Calculated mean nearest-neighbour distance, minimum optical phonon frequency and Young's modulus of crystals of space group P2_1

Here we look at 13 crystals of space group P2_1. Their mean nearest-neighbour distance, minimum optical phonon frequency and Young's modulus, given in the table, come from calculations with PET-OMat-S carried out in UPET.

| crystal | mean nearest-neighbour distance (Å) | min. optical phonon at Γ (cm⁻¹) | Young's modulus (GPa) |
|---|---|---|---|
| HfMoO4 | 2.0830 | 101 | 253 |
| CrMoSi2 | 2.3876 | 143 | 246 |
| WTeO6 | 1.9208 | 20 | 245 |
| FeMoSi2 | 2.3425 | 139 | 243 |
| Al2GaPN2 | 2.0016 | 140 | 209 |
| Co2GeSeS2 | 2.2750 | 133 | 207 |
| CoReGe2 | 2.4188 | 87 | 191 |
| Al2CoRu | 2.4289 | 101 | 179 |
| NiPtSiGe | 2.4235 | 56 | 123 |
| CoPdSiGe | 2.3616 | 95 | 122 |
| IrRuSiGe | 2.4023 | 92 | 119 |
| FePtGe2 | 2.4082 | 75 | 107 |
| Na5YSe2S2 | 2.7631 | 40 | 23 |

- Of all the crystals in the table, HfMoO4 has the highest Young's modulus, 253 GPa, and Na5YSe2S2 the lowest, 23 GPa.
- Broadly speaking, the crystals with a higher Young's modulus are those with a smaller mean nearest-neighbour distance, though the link is a tendency rather than a rule.
- A case that runs against it is CrMoSi2, whose Young's modulus of 246 GPa exceeds the 209 GPa of Al2GaPN2, while its mean nearest-neighbour distance of 2.3876 Å is larger than the value for Al2GaPN2, 2.0016 Å.
- For the 3 crystals that contain molybdenum, the Young's modulus averages 247 GPa, whereas the remaining crystals have a mean of 152 GPa.